Crystals of space group P3m1 that contain nitrogen, effective electron mass, density and lattice parameter a

Table of effective electron mass, density and lattice parameter a for 10 crystals of space group P3m1 that contain nitrogen. The calculations were done in VASP with PBE. The mean atomic mass is not a calculated result. It follows directly from the formula.

```
crystal     mean atomic mass (u)  electron mass (mₑ)  density (g/cm³)  a (Å)
Ga3InN4                    47.50               0.095            6.158  3.305
InBN2                      38.41               0.161            5.940  3.082
GaInBN3                    39.56               0.166            5.885  3.141
Al2Ga3InN6                 38.50               0.187            5.301  3.242
TiCdSbN                    74.01               0.459            5.257  4.126
Y2GaN3                     48.26               0.199            4.949  3.687
ScAl3Ga2N6                 29.12               0.255            4.147  3.217
ScAlBN3                    20.79               0.868            3.328  3.069
ScAl3B2N6                  19.30               2.537            3.297  3.005
Sc2Al3BN6                  22.14               0.688            3.273  3.192
```

- ScAl3B2N6 comes out with the largest effective electron mass, 2.537 mₑ. The smallest effective electron mass belongs to Ga3InN4, at 0.095 mₑ.
- In most cases the crystal with the higher density has the smaller effective electron mass.
- TiCdSbN and Y2GaN3 don't fit this. The density of TiCdSbN is higher (5.257 g/cm³ vs. 4.949 g/cm³), but its effective electron mass of 0.459 mₑ is larger than the 0.199 mₑ of Y2GaN3.
- Splitting the table: the 4 crystals that contain scandium average 1.087 mₑ in effective electron mass, the rest 0.211 mₑ.
- ScAl3B2N6 and Sc2Al3BN6 sit side by side in density, at 3.297 g/cm³ and 3.273 g/cm³, but come apart in effective electron mass, at 2.537 mₑ and 0.688 mₑ.